Below are 8 films that contain oxygen with their ionisation energy, electron affinity and band gap. The values come from PBE+D3 calculations run in SIESTA 5.4.2. Relaxation of the structures was done earlier, using PBE.

| crystal | crystal structure | film | ionisation energy (eV) | electron affinity (eV) | band gap (eV) |
|---|---|---|---|---|---|
| CsClO4(001) | F-43m | 8.1 Å | 6.84 | 1.2 | 5.652 |
| SiO2(110) | rutile | 12.0 Å | 7.99 | 4.2 | 3.807 |
| CaLaAlO4(100) | I4mm | 3.7 Å | 4.53 | 0.9 | 3.671 |
| MgZnO2(11-20) | P3m1 | 9.9 Å | 5.49 | 3.4 | 2.131 |
| AlGaO3(11-20) | R3c | 7.4 Å | 7.01 | 4.9 | 2.115 |
| Ga2O3(100) | C2/m | 6.1 Å | 7.00 | 5.0 | 1.989 |
| SnO2(0001) | P3_221 | 8.5 Å | 7.41 | 5.6 | 1.782 |
| Ca2PbO4(010) | Pbam | 19.8 Å | 4.91 | 3.4 | 1.496 |

In most pairs of crystals, the one with the higher ionisation energy also has the larger electron affinity. SiO2(110) and Ga2O3(100) go against this. Although SiO2(110) has the higher ionisation energy of the two (7.99 eV and 7.00 eV), its electron affinity of 4.2 eV is smaller than the 5.0 eV of Ga2O3(100). The electron affinity ranges from 0.9 eV for CaLaAlO4(100) to 5.6 eV for SnO2(0001).